### A look at lattice parameter a and band gap across crystals of space group P4/mmm that contain oxygen

Below you'll find the lattice parameter a and band gap of 12 crystals of space group P4/mmm that contain oxygen. Everything was calculated in VASP at the optB88-vdW level. The mean atomic mass follows directly from the chemical formula, so no calculation was needed for it.

| crystal | a (Å) | band gap (eV) | mean atomic mass (u) |
|---|---|---|---|
| HfPbSO2 | 4.12 | 1.5 | 90 |
| Ba2TiNbO6 | 4.07 | 0.0 | 51 |
| NaLaHf2O6 | 4.07 | 3.5 | 61 |
| SrZnO2 | 4.07 | 0.0 | 46 |
| Ba2GaSbO6 | 4.06 | 0.0 | 56 |
| Sr2GaSbO6 | 3.97 | 0.3 | 46 |
| SrCuO2 | 3.95 | 0.0 | 46 |
| SrCrO2 | 3.94 | 0.0 | 43 |
| Ca2GaSbO6 | 3.91 | 1.0 | 37 |
| SrNiO2 | 3.85 | 0.0 | 45 |
| MgCu3O4 | 2.99 | 0.0 | 35 |
| MgCo3O4 | 2.97 | 0.0 | 33 |

The largest lattice parameter a in the table belongs to HfPbSO2, at 4.12 Å, and the smallest to MgCo3O4, at 2.97 Å. There's a general trend here: the larger the lattice parameter a, the higher the mean atomic mass, more or less. SrZnO2 and Ba2GaSbO6 don't follow the trend. The lattice parameter a of SrZnO2 is 4.07 Å, that of Ba2GaSbO6 4.06 Å, yet SrZnO2 has the lower mean atomic mass: 46 u against 56 u. Look at Ca2GaSbO6 3.91 Å, Sr2GaSbO6 3.97 Å, Ba2GaSbO6 4.06 Å. Only one element changes, going down the group, and lattice parameter a goes up steadily.